Calculations with PW91 in VASP gave the bulk modulus, shear modulus and Poisson's ratio of the 11 crystals of two elements listed here.

\begin{tabular}{lrrr}
\hline
crystal & bulk modulus (GPa) & shear modulus (GPa) & Poisson's ratio \\
\hline
ScN (rock salt) & 202 & 157 & 0.191 \\
FePt3 (Cu3Au type) & 223 & 76 & 0.346 \\
Li3Ag (Fm-3m) & 26 & 8 & 0.364 \\
Bi5Sb3 (R3m) & 33 & 17 & 0.284 \\
SiC (NiAs type) & 241 & 155 & 0.236 \\
GaRu (CsCl type) & 202 & 89 & 0.307 \\
CrSi2 (P6\_222) & 195 & 153 & 0.189 \\
FeNi3 (Cu3Au type) & 196 & 94 & 0.292 \\
HgS (zinc blende) & 51 & 15 & 0.362 \\
SiGe (NiAs type) & 71 & 26 & 0.337 \\
AuPt (P4/mmm) & 188 & 31 & 0.421 \\
\hline
\end{tabular}

The Poisson's ratio ranged from 0.189 for CrSi2 to 0.421 for AuPt. The table showed a tendency for crystals of higher Poisson's ratio to have a lower shear modulus. An exception was FePt3: its Poisson's ratio of 0.346 was higher than the 0.284 of Bi5Sb3, yet its shear modulus, 76 GPa, was higher than that of Bi5Sb3, 17 GPa. For the 3 crystals that contain silicon, the mean Poisson's ratio came to 0.254. The remaining crystals averaged 0.321.